Minimum direct gap and density were calculated for 14 crystals of two elements with LDA in GPAW and are collected below.

```
crystal,minimum direct gap (eV),density (g/cm³)
Si3As4 (P-43m),0.442,4.39
CO2 (P4_32_12),6.690,3.35
WO3 (P6/mmm),1.365,6.61
WO3 (Cmcm),1.714,6.23
Li3Sb (P6_3/mmc),1.977,3.21
WO3 (P4/nmm),0.523,7.16
BaS (rock salt),1.953,4.53
NiO2 (R-3m),1.151,4.88
Sn3As4 (P-43m),0.671,5.94
BAs (wurtzite),2.312,5.36
PbF2 (fluorite),4.330,8.35
Zr3N4 (Fd-3m),0.610,6.02
Ca2Si (antifluorite),0.419,2.08
GeO2 (I4_1/amd),3.088,5.62
```

The table gives no clear link between minimum direct gap and density. CO2 has the largest minimum direct gap in the table, 6.690 eV. Ca2Si has the smallest, 0.419 eV.